Minimum optical phonon frequency, maximum zone-centre phonon frequency without LO shift and Debye temperature for crystals of space group P2_1

The minimum optical phonon frequency, maximum zone-centre phonon frequency without LO shift and Debye temperature below were calculated for 13 crystals of space group P2_1 with PET-OMAD-S, using UPET.

| crystal | min. optical phonon at Γ (cm⁻¹) | max. phonon at Γ, no LO shift (cm⁻¹) | elastic Debye temperature (K) |
|---|---|---|---|
| ZnH4SN2 | 75 | 3321.75 | 392 |
| ZnH4SeN2 | 57 | 3307.76 | 325 |
| WMoO6 | 62 | 1002.95 | 390 |
| Cd2SiGeN4 | 89 | 892.41 | 501 |
| Mg2SiGeN4 | 179 | 885.33 | 725 |
| HfWO4 | 108 | 740.96 | 470 |
| GaRu2P | 127 | 442.33 | 429 |
| Re2SiGe | 91 | 439.84 | 365 |
| Ru2SiGe | 124 | 417.68 | 420 |
| HfSnS4 | 70 | 375.72 | 289 |
| WMoGe2 | 90 | 303.35 | 407 |
| IrMoGe2 | 84 | 294.92 | 334 |
| Ca2YInTe5 | 27 | 212.11 | 179 |

Debye temperature ranges from 179 K for Ca2YInTe5 to 725 K for Mg2SiGeN4. A higher minimum optical phonon frequency tends to go with a higher Debye temperature. Compare Ru2SiGe with Cd2SiGeN4. With 124 cm⁻¹, Ru2SiGe has the higher minimum optical phonon frequency (against 89 cm⁻¹), yet its Debye temperature of 420 K is lower than the 501 K of Cd2SiGeN4. Whether each of these crystals can be made is not shown by such calculations, and some are known only on paper.